For 10 films with (001) faces, the ionisation energy, minimum direct gap and electron affinity were calculated with r2SCAN. The calculations were run in VASP, and the results are collected in the table below. Structural relaxation preceded these calculations and was done with PBE.

```json
[
  {"crystal": "MgS(001)", "crystal structure": "rock salt", "film": "7.8 Å", "ionisation energy (eV)": 5.84, "minimum direct gap (eV)": 3.899, "electron affinity (eV)": 2.45},
  {"crystal": "LuN(001)", "crystal structure": "–", "film": "10 Å, Lu at the surface", "ionisation energy (eV)": 3.44, "minimum direct gap (eV)": 0.727, "electron affinity (eV)": 2.72},
  {"crystal": "LaNbO4(001)", "crystal structure": "I4_1/a", "film": "8.8 Å", "ionisation energy (eV)": 7.19, "minimum direct gap (eV)": 4.372, "electron affinity (eV)": 2.91},
  {"crystal": "PbTe(001)", "crystal structure": "rock salt", "film": "13.1 Å", "ionisation energy (eV)": 4.81, "minimum direct gap (eV)": 1.427, "electron affinity (eV)": 3.39},
  {"crystal": "Ta3N5(001)", "crystal structure": "Cmcm", "film": "15.5 Å", "ionisation energy (eV)": 4.95, "minimum direct gap (eV)": 1.715, "electron affinity (eV)": 3.40},
  {"crystal": "Ge(001)", "crystal structure": "P4_32_12", "film": "9.0 Å, H-capped", "ionisation energy (eV)": 5.32, "minimum direct gap (eV)": 1.641, "electron affinity (eV)": 3.72},
  {"crystal": "CdSb(001)", "crystal structure": "Pbca", "film": "13.1 Å", "ionisation energy (eV)": 4.63, "minimum direct gap (eV)": 0.731, "electron affinity (eV)": 3.95},
  {"crystal": "Ag2CO3(001)", "crystal structure": "P2_1/m", "film": "5.0 Å", "ionisation energy (eV)": 6.01, "minimum direct gap (eV)": 2.129, "electron affinity (eV)": 4.21},
  {"crystal": "ScNbO4(001)", "crystal structure": "I4_1/a", "film": "8.0 Å", "ionisation energy (eV)": 7.91, "minimum direct gap (eV)": 3.765, "electron affinity (eV)": 4.27},
  {"crystal": "SiGeO4(001)", "crystal structure": "P2_1/c", "film": "9.4 Å", "ionisation energy (eV)": 7.52, "minimum direct gap (eV)": 3.221, "electron affinity (eV)": 4.30}
]
```

The minimum direct gap ranges from 0.727 eV for LuN(001) to 4.372 eV for LaNbO4(001). A higher ionisation energy usually goes together with a larger minimum direct gap in this table. The tendency does not hold for ScNbO4(001) and LaNbO4(001): ScNbO4(001) has the higher ionisation energy, 7.91 eV against 7.19 eV, but a smaller minimum direct gap, 3.765 eV against 4.372 eV. Averaged over the 4 crystals that contain oxygen, the minimum direct gap is 3.372 eV. The remaining crystals average 1.690 eV.